Here we compare 9 point defects in crystals that contain molybdenum. For each one the table gives the density of states near the Fermi level and distance to the site's neighbours. The values come from r2SCAN calculations in the unnamed code.

```
crystal     crystal structure                                                              defect  DOS within 0.4 eV of the Fermi level (states/eV per atom)  mean distance to neighbours (Å)
TiNb2Mo3               P4/mmm                                          Hf-doped, cell of 24 atoms                                                      1.087                             2.81
CrW2MoN4                P-3m1                                          Ni-doped, cell of 32 atoms                                                      0.353                             2.16
WMo2C3                  P-6m2                                           V-doped, cell of 24 atoms                                                      0.244                             2.18
Mo5Si3                 I4/mcm                                                                5% V                                                      0.609                             2.49
Al5Mo                  P6_322                                                              25% Mn                                                      0.218                             2.73
W2MoN3                  P-6m2  Se-doped, +2% biaxial strain in the (0001) plane, cell of 24 atoms                                                      0.491                             2.41
MoP2                   Cmc2_1                                          Ru-doped, cell of 36 atoms                                                      0.172                             2.49
W2MoSi6                  C2/m                                          As-doped, cell of 45 atoms                                                      0.113                             2.65
Zr2Mo2SiC3             P6_3mc                                                              25% Al                                                      0.348                             2.90
```

Compare the density of states near the Fermi level with the distance to the site's neighbours. No clear trend links them in this set. The density of states near the Fermi level of Ni-doped CrW2MoN4 is 0.353 states/eV per atom. The density of states near the Fermi level of Zr2Mo2SiC3 with 25% Al is 0.348 states/eV per atom, nearly the same. Yet the distance to the site's neighbours is 2.16 Å for Ni-doped CrW2MoN4 and 2.90 Å for Zr2Mo2SiC3 with 25% Al.